**Computed values of densities of states near the Fermi level for crystals that contain germanium**

For 8 crystals that contain germanium, the densities of states near the Fermi level were calculated with LAK, using VASP. The results are given in the table below. The geometries used here come from a relaxation carried out beforehand with LDA. The mean atomic mass is not a result of the calculations, but follows directly from the formula.

```
crystal,structure,DOS within 0.2 eV of the Fermi level (states/eV per atom),mean atomic mass (u)
AlSiGeO6,P2,0.7,24.9
NbNi4Ge3,Pm,0.6,68.2
GeSn,P2/c,0.4,95.7
Ge3Sn,R3m,0.0,84.1
Hf2GeSnC2,P3m1,0.3,95.4
Al4GeC2,R3m,0.2,29.2
NiPtSiGe,Pmn2_1,0.2,88.6
Ni3PtSi3Ge,Pm,0.3,66.0
```

Among these crystals, the density of states near the Fermi level of AlSiGeO6 is the highest, at 0.7 states/eV per atom. That of Ge3Sn is the lowest, at 0.0 states/eV per atom. The density of states near the Fermi level and the mean atomic mass show no clear relation in this table.